A table of crystals of space group P6_3/mmc with density of states near the Fermi level and volume per atom

The density of states near the Fermi level and volume per atom below are computed values. We got them with r2SCAN in GPAW, for 10 crystals of space group P6_3/mmc.

```
crystal  DOS within 0.2 eV of the Fermi level (states/eV per atom)  volume per atom (Å³)
Zr2InN                                                        0.39                  17.4
Cu3Sn                                                         0.25                  14.1
Al                                                            0.36                  16.0
Ti2SnC                                                        0.44                  14.9
Hf2TlC                                                        0.23                  17.8
Ti3C2                                                         0.32                  12.3
Ni2Sn                                                         0.59                  13.6
LiB                                                           0.14                  11.0
Zr2SnC                                                        0.38                  18.0
Al3Ge                                                         0.43                  16.6
```

The density of states near the Fermi level runs from 0.14 states/eV per atom for LiB up to 0.59 states/eV per atom for Ni2Sn. Sort by the density of states near the Fermi level and look at the volume per atom. It jumps around. No clear relation.